### Computed Fermi velocity and density of states near the Fermi level for crystals of three elements

Using VASP 6.6.1 at the AM05 level, I obtained the Fermi velocity and density of states near the Fermi level for 8 crystals of three elements, as tabulated below. Before these calculations, I relaxed the crystal structures with a different method, PBE. Note on the mass column: these values follow from the formulas and were not computed.

| crystal | mean atomic mass (u) | mean Fermi velocity (×10⁵ m/s) | DOS within 0.2 eV of the Fermi level (states/eV per atom) |
|---|---|---|---|
| Al2CoRh (P4/mmm) | 54 | 3.33 | 0.39 |
| CuSbS2 (R3m) | 62 | 4.36 | 0.55 |
| CrWN2 (I4mm) | 66 | 3.54 | 0.59 |
| Fe2CoPd (P4/mmm) | 69 | 3.26 | 0.75 |
| ZrTiGe2 (Amm2) | 71 | 3.64 | 0.47 |
| ZrHfN2 (P4/mmm) | 74 | 10.21 | 0.31 |
| WSiGe (I4mm) | 95 | 4.83 | 0.17 |
| ZnGeSb2 (R3m) | 95 | 4.98 | 0.24 |

The Fermi velocity ranges from 3.26 ×10⁵ m/s for Fe2CoPd to 10.21 ×10⁵ m/s for ZrHfN2. A higher Fermi velocity mostly goes along with a lower density of states near the Fermi level in this set. Compare CuSbS2 and Al2CoRh. The Fermi velocity of CuSbS2 is higher (4.36 ×10⁵ m/s against 3.33 ×10⁵ m/s), but its density of states near the Fermi level is higher (0.55 states/eV per atom against 0.39 states/eV per atom), contrary to the tendency.